## Crystals that contain nitrogen: density and volume per atom

Using VASP at the PBE level, we obtain the density and volume per atom for 9 crystals that contain nitrogen. The table below summarizes them. Unlike the other columns, the mean atomic mass requires no calculation, since the formula determines it.

| crystal | structure | density (g/cm³) | volume per atom (Å³) | mean atomic mass (u) |
|---|---|---|---|---|
| Al2BN3 | Imm2 | 3.3 | 8.99 | 17.8 |
| CaSi2N2 | Cmmm | 1.9 | 21.19 | 24.9 |
| CrN2 | Pnnm | 5.3 | 8.36 | 26.7 |
| Mg5ZrN2 | P4/mmm | 1.5 | 33.25 | 30.1 |
| Ga4P3N | Pmm2 | 4.4 | 18.29 | 48.2 |
| Hf3AlN4 | Cmmm | 11.7 | 10.97 | 77.3 |
| Hf3AlN4 | P4/mmm | 11.6 | 11.07 | 77.3 |
| Ta3RhN4 | P4/mmm | 13.0 | 11.24 | 87.7 |
| W2BiN4 | I4/mmm | 12.7 | 11.81 | 90.4 |

Crystals with a higher mean atomic mass mostly have a higher density as well. Compare Mg5ZrN2 with Al2BN3. The mean atomic mass of Mg5ZrN2 is higher (30.1 u against 17.8 u), while its density is lower (1.5 g/cm³ against 3.3 g/cm³). Density equals mean atomic mass over volume per atom. The atoms of Mg5ZrN2 are heavier than those of Al2BN3, but the volume per atom, 33.25 Å³ against 8.99 Å³, is larger still in proportion, and so Mg5ZrN2 is the less dense crystal.